Crystals of space group C222 compared by minimum optical phonon frequency, refractive index, lattice parameter c and minimum direct gap

The table below lists the minimum optical phonon frequency, refractive index, lattice parameter c and minimum direct gap of 12 crystals of space group C222, all calculated with PBEsol in VASP.

| crystal | min. optical phonon at Γ (cm⁻¹) | long-wavelength refractive index | c (Å) | minimum direct gap (eV) |
|---|---|---|---|---|
| ZrHf2O6 | 27.9 | 1.655 | 6.75 | 4.67 |
| Ti2GeO6 | −35.9 | 1.798 | 6.17 | 3.75 |
| Hf2CO6 | −46.2 | 1.705 | 6.06 | 4.59 |
| HfSi2O6 | −64.3 | 1.583 | 5.98 | 5.20 |
| HfSn3O8 | 99.4 | 2.018 | 5.64 | 2.48 |
| ZrHf2TiO8 | 104.1 | 2.188 | 5.56 | 3.00 |
| ZrHfTi2O8 | −119.3 | 2.347 | 5.49 | 2.24 |
| ZrTi3O8 | 81.2 | 2.469 | 5.41 | 2.24 |
| HfTi3O8 | 93.4 | 2.447 | 5.40 | 2.27 |
| Ti3GeO8 | 121.0 | 2.448 | 5.29 | 2.42 |
| Si2CO6 | −145.5 | 1.609 | 5.26 | 6.02 |
| HfSi3O8 | 138.2 | 1.903 | 5.14 | 4.80 |

- Of the crystals in the table, ZrTi3O8 has the highest refractive index, 2.469, and HfSi2O6 has the lowest, 1.583.
- Compare the refractive index with the minimum direct gap: where the first is higher, the second is usually smaller.
- Ti3GeO8 and ZrHfTi2O8 go against this. The refractive index is higher for Ti3GeO8 (2.448) than for ZrHfTi2O8 (2.347), whereas the minimum direct gap of Ti3GeO8, 2.42 eV, is larger than that of ZrHfTi2O8, 2.24 eV.
- A second exception is HfSi3O8 compared with Hf2CO6: the refractive index of HfSi3O8 is higher (1.903 against 1.705), yet its minimum direct gap is larger (4.80 eV against 4.59 eV).
- If we take only the 6 crystals that contain titanium, we find a mean refractive index of 2.283, compared with 1.746 for all others.

Before using a structure, check its phonon table. Any negative frequency there is an imaginary frequency, so the structure would not be stable in the form shown.